Crystals of space group P3m1 that contain sulfur: calculated elastic constant C33, lattice parameter a, elastic constant C12 and transverse speed of sound

The values in the table were obtained from PET-OMat-S calculations in UPET 0.3.1 and cover the elastic constant C33, lattice parameter a, elastic constant C12 and transverse speed of sound of 14 crystals of space group P3m1 that contain sulfur.

```
crystal     C33 (GPa)  a (Å)  C12 (GPa)  transverse speed of sound (km/s)
Hg8Te3Se4S      65.20   4.52       31.6                             1.326
Pb3TeSeS        57.11   4.42       24.9                             1.660
Cd4TeSeS2       75.61   4.37       36.4                             1.716
Mg2Hg2SeS3      80.79   4.19       41.4                             1.837
Cd3SeS2         83.48   4.26       38.1                             1.860
Mg3Hg3SeS5      83.65   4.17       42.5                             1.869
MgCdHgS3        84.58   4.16       41.2                             1.903
Mg8Te3Se4S      61.76   4.37       33.0                             2.017
Zn4Hg2SeS5     119.63   3.98       42.8                             2.027
GaCuSeS        119.95   3.93       61.8                             2.061
ScAgS2         108.23   3.81       45.0                             2.235
Zn6TeSe4S      104.43   4.08       35.4                             2.309
Mg4Se3S         69.17   4.21       40.0                             2.319
Mg5HgS6         81.04   4.09       45.6                             2.470
```

The elastic constant C33 and the lattice parameter a mostly ran in opposite directions: crystals with a higher elastic constant C33 generally showed a smaller lattice parameter a. The tendency did not hold for Cd3SeS2 and Mg2Hg2SeS3. Although the elastic constant C33 of Cd3SeS2 was higher (83.48 GPa, compared with 80.79 GPa), its lattice parameter a came out larger (4.26 Å, compared with 4.19 Å). Hg8Te3Se4S gave the largest lattice parameter a of all the crystals listed (4.52 Å), and ScAgS2 gave the smallest lattice parameter a (3.81 Å).